# Films with (100) faces that contain germanium: mean nearest-neighbour distance and surface energy

For 13 films with (100) faces that contain germanium, the mean nearest-neighbour distance and surface energy were calculated with MACE-MPA-0 using MACE, and the results are collected in the table below.

| crystal | crystal structure | film | mean nearest-neighbour distance (Å) | surface energy (J/m²) |
|---|---|---|---|---|
| Ge4Se5S3(100) | C2 | 5.1 Å | 2.30 | 0.31 |
| Cu2GeS3(100) | Imm2 | 5.6 Å | 2.24 | 0.38 |
| CaGeBP(100) | P4/nmm | 10.0 Å | 2.19 | 0.58 |
| Si2Ge2SnC(100) | Imm2 | 5.4 Å | 2.17 | 0.61 |
| NiPtSiGe(100) | Pmn2_1 | 3.5 Å | 2.38 | 1.08 |
| MnFeGe4(100) | I422 | 11.9 Å | 2.49 | 1.11 |
| LuNi2Ge2(100) | I4/mmm | 4.0 Å | 2.43 | 1.25 |
| NiPdSiGe(100) | Pmn2_1 | 10.0 Å | 2.37 | 1.31 |
| NiPdGe(100) | P4/nmm | 3.6 Å | 2.44 | 1.37 |
| CoPtSiGe(100) | Pmn2_1 | 5.2 Å | 2.33 | 1.54 |
| RhGe(100) | Pnma | 5.7 Å | 2.45 | 1.56 |
| CoGe(100) | C2/m | 11.4 Å | 2.38 | 1.71 |
| Ti2SiGe(100) | Pmn2_1 | 9.2 Å | 2.50 | 1.73 |

On balance, a larger mean nearest-neighbour distance goes with a higher surface energy in this set. MnFeGe4(100) and CoGe(100) illustrate an exception: the mean nearest-neighbour distance of MnFeGe4(100) (2.49 Å) is larger than that of CoGe(100) (2.38 Å), but the surface energy of MnFeGe4(100) (1.11 J/m²) is lower than that of CoGe(100) (1.71 J/m²).